Calculated volume per atom and minimum direct gap of crystals of space group P2/m

The following table gives calculated volume per atom and minimum direct gap for 7 crystals of space group P2/m. The calculations used PBEsol as implemented in VASP 6.6.1.

| crystal | volume per atom (Å³) | minimum direct gap (eV) |
|---|---|---|
| CaBrCl | 30.14 | 4.7 |
| LaScO3 | 13.77 | 3.1 |
| ScInCu2O4 | 13.19 | 1.4 |
| LuScF6 | 12.88 | 4.9 |
| HfZn4SnO8 | 11.61 | 1.7 |
| ZrGe3O8 | 10.25 | 1.4 |
| Li4ScNbN4 | 9.38 | 1.0 |

Of all entries, the largest volume per atom belongs to CaBrCl (30.14 Å³) and the smallest volume per atom to Li4ScNbN4 (9.38 Å³). On the whole, the volume per atom increases with the minimum direct gap, though the trend admits exceptions. Take LuScF6 and LaScO3. The minimum direct gap of LuScF6 is larger, 4.9 eV against 3.1 eV, but its volume per atom, 12.88 Å³, is smaller than that of LaScO3, 13.77 Å³.